Crystals that contain nitrogen compared by volume per atom and bulk modulus

We use the unnamed code to calculate, with PBEsol, the volume per atom and bulk modulus of 8 crystals that contain nitrogen. The table collects the results.

<table>
<tr><th>crystal</th><th>structure</th><th>volume per atom (Å³)</th><th>bulk modulus (GPa)</th></tr>
<tr><td>VWN2</td><td>P-3m1</td><td>9.200</td><td>381</td></tr>
<tr><td>TaVN2</td><td>P-6</td><td>10.300</td><td>318</td></tr>
<tr><td>Ga2InN3</td><td>P-3m1</td><td>10.436</td><td>209</td></tr>
<tr><td>Al6PN5</td><td>P3m1</td><td>11.748</td><td>160</td></tr>
<tr><td>Nb4CN2</td><td>I-4m2</td><td>11.907</td><td>290</td></tr>
<tr><td>HfCdN2</td><td>I4_1/amd</td><td>12.529</td><td>187</td></tr>
<tr><td>MgScGaSnN4</td><td>Pm</td><td>13.325</td><td>142</td></tr>
<tr><td>Nb4Al2CN</td><td>P-3m1</td><td>14.069</td><td>182</td></tr>
</table>

The volume per atom ranges from 9.200 Å³ for VWN2 to 14.069 Å³ for Nb4Al2CN. The bulk modulus and the volume per atom mostly move in opposite directions in this table. HfCdN2 and Al6PN5 break the tendency. The bulk modulus is higher for HfCdN2 (187 GPa, against 160 GPa), while the volume per atom is larger for HfCdN2 (12.529 Å³, against 11.748 Å³).